Longitudinal speed of sound, density, shear modulus and bulk modulus of crystals that contain manganese

The table lists the longitudinal speed of sound, density, shear modulus and bulk modulus of 7 crystals that contain manganese, calculated with PET-OMat-S in UPET 0.3.1.

| crystal | structure | longitudinal speed of sound (km/s) | density (g/cm³) | shear modulus (GPa) | bulk modulus (GPa) |
|---|---|---|---|---|---|
| Mn4Al5Co | P4/mmm | 7.103 | 5.31 | 91 | 146 |
| MnCo2Ge | Heusler | 6.089 | 8.64 | 90 | 201 |
| Mn2ReSi | Heusler | 5.851 | 11.29 | 86 | 272 |
| TaMnAlRh | F-43m | 5.848 | 10.72 | 118 | 210 |
| MgMn6InC2 | Fm-3m | 5.399 | 6.85 | 65 | 114 |
| NbMnAs2 | P-3m1 | 5.198 | 7.28 | 71 | 102 |
| MnCdSe2 | Cm | 3.588 | 4.87 | 13 | 46 |

- The shear modulus ranges from 13 GPa for MnCdSe2 to 118 GPa for TaMnAlRh.
- A higher longitudinal speed of sound tends to go with a higher shear modulus.
- Against this, MnCo2Ge has a higher longitudinal speed of sound than TaMnAlRh (6.089 km/s against 5.848 km/s) but a lower shear modulus (90 GPa against 118 GPa).